Calculated longitudinal speed of sound, bulk modulus, formation energy and Poisson's ratio of crystals of four elements

The table below lists the longitudinal speed of sound, bulk modulus, formation energy and Poisson's ratio of 16 crystals of four elements, all calculated with SevenNet-l3i5 in SevenNet 0.13.0.

```
crystal             longitudinal speed of sound (km/s)  bulk modulus (GPa)  formation energy (eV/atom)  Poisson's ratio
CoNiAu2Sn4 (C2/m)                                 3.53                93.9                     -0.1864             0.38
Ga5SbAs3P (R3m)                                   4.45                60.2                     -0.2972             0.29
MgHg4Te4Se (I-4)                                  2.79                35.8                     -0.3145             0.35
ZrAlWC (P3m1)                                     4.93               134.4                     -0.3298             0.32
FeCo6RuSi8 (R3)                                   6.61               200.3                     -0.5949             0.34
HfWCN (P3m1)                                      5.59               313.3                     -0.7009             0.35
HfTaNbC3 (I4mm)                                   6.58               278.9                     -0.7423             0.25
Hf3Ta3C2N (P3)                                    4.61               195.5                     -0.7591             0.34
Ba3Na3Bi2P (P-6)                                  3.10                28.7                     -0.7719             0.29
Mg4TeSeS2 (Cm)                                    4.82                44.3                     -1.2112             0.33
Sr2RuPbO6 (P4/mmm)                                5.39               122.5                     -1.6362             0.30
K2NbSbO6 (Amm2)                                   7.19               131.1                     -1.9862             0.22
RbCOF3 (P2_1/c)                                   2.56                12.6                     -2.0452             0.34
HfSi2GeO8 (P2)                                    7.16               184.3                     -2.4410             0.31
Ba2HfPbO6 (Fm-3m)                                 5.39               136.8                     -2.5440             0.27
Gd2LuScO6 (P2_1/c)                                5.58               152.1                     -3.5212             0.30
```

There is a tendency, rather than a strict rule, for a higher longitudinal speed of sound to accompany a higher bulk modulus. The trend does not hold for K2NbSbO6 and Hf3Ta3C2N. Although the longitudinal speed of sound of K2NbSbO6 is higher (7.19 km/s against 4.61 km/s), its bulk modulus of 131.1 GPa is lower than the 195.5 GPa of Hf3Ta3C2N.

Another counter-example is given by HfSi2GeO8 and HfWCN. Although HfSi2GeO8 has a higher longitudinal speed of sound (7.16 km/s, against 5.59 km/s for HfWCN), its bulk modulus of 184.3 GPa is lower than the 313.3 GPa found for HfWCN. Although HfWCN and Gd2LuScO6 are almost matched in longitudinal speed of sound (5.59 km/s versus 5.58 km/s), they are well apart in bulk modulus (313.3 GPa versus 152.1 GPa). For the longitudinal speed of sound, the extremes are K2NbSbO6 (7.19 km/s) and RbCOF3 (2.56 km/s), the former being the highest and the latter the lowest.